For 15 crystals of two elements, bulk modulus, volume per atom and density were computed with MACE-MPA-0, using MACE, and are collected below. Unlike the other columns, the mean atomic mass was not obtained from the calculations. It follows from the formula.

```
crystal	structure	mean atomic mass (u)	bulk modulus (GPa)	volume per atom (Å³)	density (g/cm³)
Ta5Nb	R-3m	166.3	220	18.78	14.703
FePd	NiAs type	81.1	165	14.07	9.572
Ni7Pd	Fm-3m	64.7	207	11.56	9.287
Fe3Pd	C2/m	68.5	132	13.04	8.724
Nb15Sn	Pm-3m	94.5	172	18.36	8.548
LiPb	CsCl type	107.1	30	22.85	7.781
Mn3B	Cmcm	43.9	225	9.52	7.660
PdS	P4_2/m	69.2	114	18.00	6.388
Ru3O8	Cmmm	39.2	230	11.22	5.803
GeSe	R3m	75.8	30	23.51	5.353
SrO	rock salt	51.8	86	17.55	4.902
BeTe	wurtzite	68.3	62	23.37	4.853
ZrO2	I4_1/amd	41.1	153	14.99	4.549
AlGa	Aem2	48.4	57	19.79	4.058
RbH	rock salt	43.2	17	26.88	2.671
```

On the whole, volume per atom and bulk modulus move in opposite directions. Where the volume per atom is larger, the bulk modulus is mostly lower. Not every pair follows the tendency. The volume per atom of Ta5Nb is larger than that of Fe3Pd (18.78 Å³ versus 13.04 Å³), while its bulk modulus of 220 GPa is higher than the 132 GPa of Fe3Pd.